**Point defects in crystals that contain mercury: calculated change in volume per atom and distance to the site's neighbours**

This table gives the change in volume per atom and distance to the site's neighbours of 9 point defects in crystals that contain mercury, as obtained from LDA calculations carried out in CP2K.

| crystal | crystal structure | defect | change in volume (%) | mean distance to neighbours (Å) |
|---|---|---|---|---|
| Hg4Te3S | I-42m | I-doped, cell of 32 atoms | 3.6 | 3.057 |
| CdHg4Te5 | I-4m2 | 25% In | 3.1 | 2.855 |
| HgZnTe2 | P6_3mc | Ga-doped, cell of 32 atoms | 1.2 | 2.737 |
| ZnHgTeS | Pmm2 | Sb-doped, cell of 32 atoms | −0.4 | 2.616 |
| Na4HgP2 | R-3m | Sn-doped, cell of 28 atoms | 3.0 | 2.604 |
| ZnHg3Se2S2 | Pmm2 | As-doped, cell of 32 atoms | −0.3 | 2.482 |
| CdHgSeS | P3m1 | P-doped, cell of 36 atoms | −0.8 | 2.458 |
| HgCN2 | P2_1/c | Cd-doped, cell of 32 atoms | −1.9 | 2.220 |
| HgS | zinc blende | Si-doped, cell of 54 atoms | −0.1 | 2.171 |

The largest change in volume per atom in the table belongs to I-doped Hg4Te3S, with 3.6 %, and the smallest change in volume per atom to Cd-doped HgCN2, with −1.9 %. Looking down the table, one sees that the distance to the site's neighbours mostly follows the change in volume per atom: crystals with a larger change in volume per atom usually have a larger distance to the site's neighbours. Si-doped HgS is an exception to this trend: its change in volume per atom is larger than that of Sb-doped ZnHgTeS (−0.1 % against −0.4 %), yet its distance to the site's neighbours is smaller (2.171 Å against 2.616 Å). If the table is split into the 4 crystals that contain tellurium and the others, the mean change in volume per atom is 1.9 % for the first group and 0.0 % for the second.